Table of mean nearest-neighbour distance and surface energy for films with (010) faces

This table gives mean nearest-neighbour distance and surface energy for 10 films with (010) faces. Calculations done in SevenNet at the SevenNet-l3i5 level.

| crystal | crystal structure | film | mean nearest-neighbour distance (Å) | surface energy (J/m²) |
|---|---|---|---|---|
| Au3Pt(010) | C2/m | 8.5 Å | 2.761 | 1.2 |
| CrNiTe2(010) | Imm2 | 5.7 Å | 2.632 | 0.7 |
| Cd3TeSeS(010) | Cm | 6.6 Å | 2.599 | 0.3 |
| W3Si5Ge(010) | Fmm2 | 20.7 Å | 2.583 | 1.7 |
| TaNbAsP(010) | Pc | 9.6 Å | 2.504 | 1.5 |
| Fe5Ni(010) | Cmmm | 18.1 Å | 2.457 | 1.8 |
| CuSbSe2(010) | Pnma | 8.1 Å | 2.429 | 0.1 |
| Co4SiGe(010) | P2_1/m | 3.7 Å | 2.352 | 2.0 |
| GeSnO4(010) | Cmmm | 10.0 Å | 1.958 | 1.0 |
| TiO2(010) | Pbca | 9.3 Å | 1.847 | 0.8 |

Co4SiGe(010) has the highest surface energy in the table, 2.0 J/m². CuSbSe2(010) has the lowest, 0.1 J/m². Checked surface energy against mean nearest-neighbour distance. No clear relation in this set. Split the table. The 3 crystals that contain germanium have a mean surface energy of 1.6 J/m². The remaining ones have 0.9 J/m².